### Crystals that contain zinc and their band gap and effective electron mass

The table holds 12 crystals that contain zinc. It lists their band gap and effective electron mass. CP2K was used to compute these with LDA. All structures had been relaxed with PBE before this step. Unlike the other values, the mean atomic mass is not computed. It comes from the formula alone.

| crystal | structure | band gap (eV) | electron mass (mₑ) | mean atomic mass (u) |
|---|---|---|---|---|
| ZnPb2Te2S | P3m1 | 0.733 | 0.204 | 127.8 |
| ZnCd5Se6 | R3 | 0.319 | 0.035 | 91.8 |
| Zn2Cd4Se3S3 | P3m1 | 0.317 | 0.059 | 76.1 |
| LaZnTlMoO6 | F-43m | 1.386 | 1.057 | 60.1 |
| ZnCdSn2O4 | Pm | 0.654 | 0.504 | 59.9 |
| ZnSnO3 | C2/m | 0.374 | 0.127 | 46.4 |
| ScZnInO4 | R3m | 1.583 | 0.246 | 41.3 |
| Ca2ZnCdO4 | Pm | 1.359 | 0.320 | 40.2 |
| MgZn4O5 | I-4m2 | 0.887 | 0.165 | 36.6 |
| Mg3Zn2CdO6 | P3m1 | 0.696 | 0.244 | 34.3 |
| Sc2ZnO4 | spinel | 2.830 | 0.411 | 31.3 |
| Zn2P2O7 | C2/m | 3.422 | 0.412 | 27.7 |

The effective electron mass ranges from 0.035 mₑ to 1.057 mₑ. The low end is ZnCd5Se6. The high end is LaZnTlMoO6. Crystals with a larger effective electron mass mostly have a larger band gap as well. This is a tendency, not a strict rule. ZnCdSn2O4 and ScZnInO4 go against this tendency. ZnCdSn2O4 has the larger effective electron mass, 0.504 mₑ against 0.246 mₑ. Yet its band gap is smaller, 0.654 eV against 1.583 eV.